Computed band gap and ionisation energy for a set of films that contain calcium

The table below lists the band gap and ionisation energy of 6 films that contain calcium, all calculated with PBE+D3(BJ) in Quantum ESPRESSO 7.5. The crystal structures had been relaxed beforehand with PBEsol.

```
crystal         crystal structure    film  band gap (eV)  ionisation energy (eV)
SrCaSbI(110)               P4/mmm  13.2 Å            0.4                   3.518
Ca2SbBr(11-20)              P-6m2   7.9 Å            1.1                   3.845
CaMg2Sb2(0001)              P-3m1  14.9 Å            1.2                   3.878
Ba2CaB2O6(100)               C2/m  12.6 Å            3.0                   4.006
BaCa2S3(11-20)              P-3m1   8.3 Å            2.2                   4.247
CaLi2GeO4(100)              I-42m  12.8 Å            3.6                   7.018
```

Crystals with a higher ionisation energy mostly show a larger band gap too, even if a few do not follow this pattern. A counterexample is provided by BaCa2S3(11-20) and Ba2CaB2O6(100). With an ionisation energy of 4.247 eV, BaCa2S3(11-20) lies above Ba2CaB2O6(100) at 4.006 eV, but its band gap, at 2.2 eV, is smaller than the 3.0 eV found for Ba2CaB2O6(100). The 3 crystals that contain antimony have a mean ionisation energy of 3.747 eV, the others one of 5.090 eV.